In this exercise we look at 8 crystals that contain boron. Their band gaps were calculated with HSE06@PBE, using GPAW 26.7.0, and are listed in the table. Before these calculations, the structures had been relaxed with another method, r2SCAN+rVV10. Only the formula is needed for the mean atomic mass, so it does not depend on the calculations.

| crystal | structure | mean atomic mass (u) | band gap (eV) |
|---|---|---|---|
| BN | zinc blende | 12.4 | 5.868 |
| BN | P-6m2 | 12.4 | 5.645 |
| BN | R3m | 12.4 | 5.416 |
| AlBN2 | Amm2 | 16.5 | 4.344 |
| AlBN2 | C2/m | 16.5 | 4.322 |
| AlB2N3 | Fmm2 | 15.1 | 4.132 |
| InBN2 | Aem2 | 38.4 | 2.040 |
| B2Te3 | R-3c | 80.9 | 0.955 |

In most cases, a crystal with a higher mean atomic mass has a smaller band gap. AlBN2 (Amm2) goes against this tendency. Its mean atomic mass is higher than that of AlB2N3 (16.5 u against 15.1 u), yet its band gap, 4.344 eV, is larger than the 4.132 eV of AlB2N3. Of all the crystals listed, BN (zinc blende) has the largest band gap (5.868 eV) and B2Te3 the smallest (0.955 eV).